**Crystals that contain gallium: Young's modulus, formation energy and bulk modulus**

Here we have 12 crystals that contain gallium, and for each one the Young's modulus, formation energy and bulk modulus were calculated with PET-OMAD-S, using UPET 0.3.1.

```
crystal       structure  Young's modulus (GPa)  formation energy (eV/atom)  bulk modulus (GPa)
GaInAsN      I2_12_12_1                 116.53                      −0.130                  94
Ga3In4Sb7           R3m                  57.53                      −0.078                  44
LiGaSe2             R3m                  40.15                      −0.783                  36
Al2GaAs3         Cmc2_1                  90.84                      −0.385                  69
AlGa2InSb4        P-42m                  65.54                      −0.099                  48
Ga3InSbAs2P          Pm                  79.37                      −0.204                  59
Al2GaAs3             Cc                  92.50                      −0.387                  66
Ga2In3P5          I-4m2                  88.13                      −0.262                  70
GaIn4Sb3P2         Imm2                  60.29                      −0.121                  50
Sc2Al3GaN6         C2/m                 372.33                      −1.362                 218
Y6GaPbC2         P4/mmm                 155.04                      −0.603                  78
YAl2Ga3N6            Cm                 182.11                      −0.982                 167
```

Of all the crystals here, the Young's modulus is highest for Sc2Al3GaN6 (372.33 GPa) and lowest for LiGaSe2 (40.15 GPa). Looking across the table, a higher Young's modulus tends to come with a higher bulk modulus. An exception is Al2GaAs3 (Cc): its Young's modulus is higher than that of Ga2In3P5 (92.50 GPa against 88.13 GPa), yet its bulk modulus is lower (66 GPa against 70 GPa). Of the crystals here, 3 contain nitrogen. Their mean Young's modulus is 223.66 GPa, against 81.04 GPa for the others.

Keep in mind that the calculations say nothing about whether each crystal can be made, and some of these exist only on paper.